### Crystals of space group P-3m1: density, minimum optical phonon frequency, maximum zone-centre phonon frequency without LO shift and bulk modulus

Calculated density, minimum optical phonon frequency, maximum zone-centre phonon frequency without LO shift and bulk modulus are given for 8 crystals of space group P-3m1. The calculations used PBEsol and were run in VASP 6.6.1.

```
crystal   density (g/cm³)  min. optical phonon at Γ (cm⁻¹)  max. phonon at Γ, no LO shift (cm⁻¹)  bulk modulus (GPa)
GePb2Se3             7.71                             15.9                                   167               57.22
Ce2ZrSe6             6.28                             29.8                                   205               71.95
In3Te2S              6.56                             60.7                                   145               50.87
Si3Ge                3.16                             65.4                                   491               87.61
BaCd2P2              5.69                             68.3                                   257               58.37
LuYO3                8.15                             68.4                                   558              160.50
Y2S3                 4.03                             91.1                                   309               72.62
Hf2TiSi3             7.67                            112.3                                   396              122.92
```

- LuYO3 has the highest density in this set (8.15 g/cm³). The lowest value is that of Si3Ge (3.16 g/cm³).
- In these data the density is not a useful indicator of the bulk modulus.
- GePb2Se3 and Hf2TiSi3 have nearly the same density (7.71 g/cm³ and 7.67 g/cm³) but clearly different bulk moduli (57.22 GPa and 122.92 GPa).